This section looks at 11 point defects in crystals that contain hafnium. For each of them, the defect formation energy and maximum shift of a host atom were calculated with SevenNet-0+D3(BJ), using SevenNet.

| crystal | crystal structure | defect | defect formation energy (eV) | max. shift of a host atom (Å) |
|---|---|---|---|---|
| ZrHf3O8 | I-42m | Hf interstitial, cell of 25 atoms | 4.210 | 2.5 |
| ZrHfS4 | P-3m1 | S interstitial, cell of 37 atoms | 0.972 | 1.0 |
| BaSrHf2O6 | Cmmm | O interstitial, cell of 31 atoms | 2.823 | 0.5 |
| ZrHfO4 | P-4m2 | Zr vacancy, cell of 23 atoms | 15.785 | 0.5 |
| Hf3N4 | I-43d | N interstitial, cell of 29 atoms | 2.938 | 0.5 |
| Zr3HfO8 | I-42m | Zr interstitial, cell of 25 atoms | 3.839 | 0.4 |
| HfSnSe3S | P3m1 | S vacancy, cell of 23 atoms | 3.583 | 0.2 |
| Hf3SeS5 | P3m1 | S vacancy (site 2 of 5), cell of 35 atoms | 3.382 | 0.1 |
| Ba2HfTiO6 | Fm-3m | Ba vacancy, cell of 29 atoms | 8.916 | 0.1 |
| HfS2 | CdI2 type | Cu interstitial, +1.5% biaxial strain in the (0001) plane, cell of 28 atoms | -0.084 | 0.1 |
| HfSnO4 | Cmmm | Sn-on-Hf antisite, −0.75% biaxial strain in the (001) plane, cell of 24 atoms | 5.584 | 0.0 |

The highest defect formation energy is found for the Zr vacancy in ZrHfO4 and the lowest for the Cu interstitial in HfS2, with values of 15.785 eV and -0.084 eV. The defect formation energy and the maximum shift of a host atom do not seem to be related in any clear way for these crystals. Taking only the 6 crystals that contain oxygen, the mean defect formation energy comes out as 6.859 eV, compared with 2.158 eV for the remaining ones.

The energies of the defects are for the neutral case, where atoms are exchanged with the pure elements.